The table lists the defect formation energy, outward shift of the neighbours and maximum shift of a host atom of 8 point defects in crystals that contain ruthenium, as calculated with PET-OMat-S in UPET.

```
crystal     crystal structure                                                                         defect  defect formation energy (eV)  mean outward shift of neighbours (Å)  max. shift of a host atom (Å)
Nb7Ru                  I4/mmm                                     Nb vacancy (site 1 of 3), cell of 31 atoms                          2.28                                 −0.05                          0.049
GdPdRuSi2               I-4m2                                            Si-on-Pd antisite, cell of 25 atoms                          1.83                                  0.04                          0.058
RuMo                  WC type  Mo-on-Ru antisite, +1.2% biaxial strain in the (0001) plane, cell of 36 atoms                          0.82                                  0.03                          0.036
AlRu                CsCl type                                                   Ru vacancy, cell of 31 atoms                          0.13                                  0.03                          0.030
Al8Cu2PtRu               C222              Al vacancy (next to 11 Al, 2 Cu, 1 Pt and 1 Ru), cell of 35 atoms                          1.31                                 −0.01                          0.157
RuP2                     Pnnm                                             Ru-on-P antisite, cell of 24 atoms                          2.54                                  0.08                          0.176
BaCuRuAs2               I-4m2                                            Ru-on-Cu antisite, cell of 25 atoms                         −0.98                                 −0.03                          0.034
MnRu3                P6_3/mmc                                            Ru-on-Mn antisite, cell of 24 atoms                          0.11                                  0.02                          0.026
```

Crystals with a higher defect formation energy tend to have a larger maximum shift of a host atom as well. One exception is given by the Nb vacancy in Nb7Ru, whose defect formation energy (2.28 eV) is higher than that of the Al vacancy in Al8Cu2PtRu (1.31 eV) while its maximum shift of a host atom (0.049 Å) is smaller than that of the Al vacancy in Al8Cu2PtRu (0.157 Å). The largest maximum shift of a host atom in the table is found for the Ru-on-P antisite in RuP2 (0.176 Å), the smallest for the Ru-on-Mn antisite in MnRu3 (0.026 Å).

The defect energies are calculated for neutral defects, with atoms exchanged with the pure elements.